**Table: mean nearest-neighbour distance, density of states near the Fermi level, surface energy and work function of films with (100) faces**

This table holds the calculated mean nearest-neighbour distance, density of states near the Fermi level, surface energy and work function of 16 films with (100) faces. The calculations were done in VASP 6.6.1 at the PBEsol level.

| crystal | crystal structure | film | mean nearest-neighbour distance (Å) | DOS within 0.2 eV of the Fermi level (states/eV per atom) | surface energy (J/m²) | work function (eV) |
|---|---|---|---|---|---|---|
| Ir6Ru(100) | C2/m | 4.2 Å | 2.561 | 1.68 | 3.551 | 5.2 |
| Fe4Ni(100) | C2/m | 5.7 Å | 2.361 | 1.09 | 3.188 | 4.2 |
| TaMoN2(100) | Imm2 | 4.3 Å | 2.098 | 0.72 | 2.909 | 4.0 |
| PtRu(100) | Pmn2_1 | 5.4 Å | 2.536 | 1.55 | 2.862 | 5.0 |
| FeNi4(100) | C2/m | 7.1 Å | 2.398 | 1.40 | 2.713 | 4.9 |
| Fe3Ni2Pt(100) | Cmmm | 7.2 Å | 2.446 | 1.03 | 2.657 | 4.8 |
| HfNi4W(100) | C2/m | 3.9 Å | 2.509 | 1.21 | 2.627 | 4.9 |
| LuNi2B2C(100) | I4/mmm | 6.9 Å | 1.814 | 0.50 | 2.559 | 4.4 |
| Co6Ir(100) | C2/m | 12.4 Å | 2.420 | 1.21 | 2.557 | 4.8 |
| Ni3Cu4(100) | C2/m | 8.2 Å | 2.422 | 1.03 | 2.107 | 4.8 |
| TiSi(100) | Cmmm | 10.9 Å | 2.610 | 0.63 | 1.758 | 3.9 |
| MgGaN(100) | P4/nmm | 7.9 Å | 1.928 | 0.19 | 1.512 | 3.7 |
| NiAg2Sn(100) | P4/nmm | 4.2 Å | 2.610 | 0.58 | 1.113 | 4.3 |
| La2CuO4(100) | I4/mmm | 9.9 Å | 2.135 | 0.21 | 1.069 | 4.3 |
| Au4IN(100) | I-4m2 | 14.4 Å | 2.188 | 0.17 | 0.608 | 4.4 |
| NbVS4(100) | Cmmm | 16.4 Å | 2.317 | 0.73 | 0.472 | 5.3 |

The surface energy is highest for Ir6Ru(100) (3.551 J/m²) and lowest for NbVS4(100) (0.472 J/m²). Crystals with a higher surface energy mostly have a higher density of states near the Fermi level as well.

This does not hold for TaMoN2(100) and Co6Ir(100). The surface energy of TaMoN2(100) is higher (2.909 J/m² against 2.557 J/m²), but its density of states near the Fermi level of 0.72 states/eV per atom is lower than the 1.21 states/eV per atom of Co6Ir(100). Compare TaMoN2(100) and PtRu(100): with a surface energy of 2.909 J/m² and 2.862 J/m², they are very close, yet the density of states near the Fermi level is 0.72 states/eV per atom for one and 1.55 states/eV per atom for the other.